Calculated linear thermal expansion coefficient at 300 K and lattice parameter a for crystals of space group I-42d that contain sulfur

For each of 8 crystals of space group I-42d that contain sulfur, the linear thermal expansion coefficient at 300 K and lattice parameter a were calculated with PBEsol in VASP and entered in the table below.

```
crystal  linear thermal expansion at 300 K (×10⁻⁶/K)  a (Å)
SiS2                                              10   5.49
GaCuS2                                             7   5.28
CuBS2                                              7   4.95
CuInS2                                             7   5.48
AgGaS2                                             6   5.65
AlAgS2                                             4   5.63
Mg2TeS                                             4   6.06
InAgS2                                             3   5.80
```

Of the crystals in the table, SiS2 has the largest linear thermal expansion coefficient at 300 K, at 10 ×10⁻⁶/K, and InAgS2 the smallest, at 3 ×10⁻⁶/K. The lattice parameter a and the linear thermal expansion coefficient at 300 K broadly run against each other: crystals whose lattice parameter a is larger mostly have a smaller linear thermal expansion coefficient at 300 K. The tendency fails for SiS2 relative to GaCuS2: the lattice parameter a is larger for SiS2 (5.49 Å, as against 5.28 Å), whereas the linear thermal expansion coefficient at 300 K is larger (10 ×10⁻⁶/K, as against 7 ×10⁻⁶/K). SiS2 and CuInS2 have almost the same lattice parameter a (5.49 Å and 5.48 Å) but a clearly different linear thermal expansion coefficient at 300 K (10 ×10⁻⁶/K and 7 ×10⁻⁶/K).